### Band gaps of crystals of three elements

For this exercise we take 13 crystals of three elements and tabulate their band gaps, values that were calculated with LDA using Elk. The crystal structures used here had been relaxed beforehand with another method, r2SCAN+D3(BJ). Unlike the other columns, the mean atomic mass needs no calculation of this kind, since it follows from the formula.

| crystal | structure | mean atomic mass (u) | band gap (eV) |
|---|---|---|---|
| PtSnTe4 | P3m1 | 137.36 | 0.000 |
| ReTeS | P-6m2 | 115.29 | 0.000 |
| WTeS | P6_3mc | 114.50 | 0.577 |
| SnTeSe | P-3m1 | 108.43 | 0.000 |
| MoTeSe | P6_3mc | 100.84 | 0.646 |
| WSeS | P6_3mc | 98.29 | 0.867 |
| SnTeS | P6_3mc | 92.79 | 0.000 |
| HfTiSe4 | P-3m1 | 90.37 | 0.000 |
| TaWS4 | P-6m2 | 82.17 | 0.000 |
| MoSeS | R3m | 68.99 | 0.750 |
| Al2TeSe | P3m1 | 65.13 | 0.948 |
| ScAlCl6 | R3 | 35.58 | 3.538 |
| AlPS4 | I222 | 31.03 | 2.255 |

There is a general tendency for the band gap to be smaller in crystals whose mean atomic mass is higher, even if not every pair follows it. One exception is MoTeSe compared with TaWS4. Its mean atomic mass of 100.84 u exceeds the 82.17 u of TaWS4, while its band gap of 0.646 eV is larger than the 0.000 eV of TaWS4. Taking the 3 crystals that contain aluminium as one group, we find a mean band gap of 2.247 eV, and for all other crystals 0.284 eV.